Computed Drude plasma energy, Poisson's ratio and longitudinal speed of sound of crystals of two elements

This table lists Drude plasma energy, Poisson's ratio and longitudinal speed of sound for 14 crystals of two elements. All values were calculated with PBE in VASP 6.6.1.

```
crystal	Drude plasma energy (eV)	Poisson's ratio	longitudinal speed of sound (km/s)
Ag3Pt (Cu3Au type)	6.77	0.37	3.654
Al2Pd (antifluorite)	8.26	0.36	5.521
YS (rock salt)	6.75	0.30	5.692
Au3Pd (Cu3Au type)	6.95	0.43	3.215
PdRu (P4/mmm)	7.67	0.30	5.684
TiNi3 (Cu3Au type)	2.49	0.29	6.301
Co3Tc (Cu3Au type)	5.48	0.27	6.566
In2Au (antifluorite)	7.10	0.35	2.844
LiPb (CsCl type)	9.04	0.34	2.489
CoSi2 (fluorite)	6.34	0.34	7.330
Ni3Rh (Cu3Au type)	6.10	0.30	5.740
CuIr (P4/nmm)	4.67	0.29	4.685
CoAu (P4/mmm)	6.39	0.35	3.958
CrH2 (fluorite)	5.34	0.25	7.685
```

The Drude plasma energy ranges from 2.49 eV for TiNi3 to 9.04 eV for LiPb. Crystals with a higher Drude plasma energy mostly have a higher Poisson's ratio as well. PdRu and CoAu run against this tendency. The Drude plasma energy of PdRu is higher, at 7.67 eV against 6.39 eV. Yet its Poisson's ratio is lower, at 0.30 against 0.35. The mean Drude plasma energy is 7.63 eV for the 3 crystals that contain palladium. For the remaining crystals it is 6.04 eV.